**Computed defect formation energy and maximum shift of a host atom for point defects in crystals that contain fluorine**

Using SevenNet, SevenNet-0+D3(BJ) calculations were carried out for 11 point defects in crystals that contain fluorine. The table holds their calculated defect formation energy and maximum shift of a host atom.

```
crystal     crystal structure                                              defect  defect formation energy (eV)  max. shift of a host atom (Å)
RbBe2BO3F2                R32                         F vacancy, cell of 35 atoms                          5.01                            0.5
LaOF                   P4/nmm                   La interstitial, cell of 25 atoms                          4.97                            0.3
Mg3Cl5F                  P3m1                         F vacancy, cell of 35 atoms                          4.87                            0.3
SbOF                     Pnma                         F vacancy, cell of 23 atoms                          3.91                            0.3
CsF                 rock salt                         F vacancy, cell of 31 atoms                          3.77                            0.1
CsKF2                  P4/mmm  F vacancy (next to 4 Cs and 2 K), cell of 31 atoms                          3.73                            0.3
KMgF3        cubic perovskite                    O interstitial, cell of 41 atoms                          3.20                            1.2
K2GeF6                  P-3m1                    F interstitial, cell of 28 atoms                          0.80                            0.6
AlF3                ReO3 type                    F interstitial, cell of 33 atoms                          0.46                            0.0
CaF2                 fluorite                    F interstitial, cell of 25 atoms                          0.17                            0.1
K4PtGeF12               P-3m1                    H interstitial, cell of 37 atoms                         -0.61                            0.5
```

The F vacancy in RbBe2BO3F2 had the highest defect formation energy, at 5.01 eV, and the H interstitial in K4PtGeF12 the lowest, at -0.61 eV. No clear relation between the defect formation energy and the maximum shift of a host atom appeared in this table. For the 3 entries that contain oxygen, the mean defect formation energy came to 4.63 eV. For the others it came to 2.05 eV. Each defect was neutral. Its energy was referenced to the pure elements, with which atoms were exchanged.